## Calculated mean nearest-neighbour distance and density for crystals that contain cadmium

The rows hold 9 crystals that contain cadmium. Their mean nearest-neighbour distance and density are calculated values, obtained with AM05 in Quantum ESPRESSO 7.5. Mean atomic mass comes from the formula alone, not from the calculations.

<table>
<tr><th>crystal</th><th>structure</th><th>mean nearest-neighbour distance (Å)</th><th>density (g/cm³)</th><th>mean atomic mass (u)</th></tr>
<tr><td>Zn2CdO3</td><td>I-4m2</td><td>2.02</td><td>6.102</td><td>48.53</td></tr>
<tr><td>CdO</td><td>rock salt</td><td>2.36</td><td>8.135</td><td>64.20</td></tr>
<tr><td>MgCdSe2</td><td>P-4m2</td><td>2.60</td><td>4.452</td><td>73.66</td></tr>
<tr><td>Cd2SeS</td><td>P-4m2</td><td>2.56</td><td>5.243</td><td>83.96</td></tr>
<tr><td>Cd2TeS</td><td>R3m</td><td>2.61</td><td>5.360</td><td>96.12</td></tr>
<tr><td>CdPbSeS</td><td>P4/mmm</td><td>2.88</td><td>7.371</td><td>107.66</td></tr>
<tr><td>ZnCd2Te3</td><td>I-4m2</td><td>2.74</td><td>5.724</td><td>112.17</td></tr>
<tr><td>Cd2HgTe3</td><td>I-4m2</td><td>2.83</td><td>6.392</td><td>134.70</td></tr>
<tr><td>CdPt3</td><td>Cu3Au type</td><td>2.81</td><td>18.503</td><td>174.41</td></tr>
</table>

The mean nearest-neighbour distance ranges from 2.02 Å for Zn2CdO3 to 2.88 Å for CdPbSeS. Sort the rows by mean atomic mass, and the mean nearest-neighbour distance mostly rises along with it. One exception is CdPt3. Its mean atomic mass is higher than that of CdPbSeS, 174.41 u against 107.66 u. Yet its mean nearest-neighbour distance is smaller, 2.81 Å against 2.88 Å.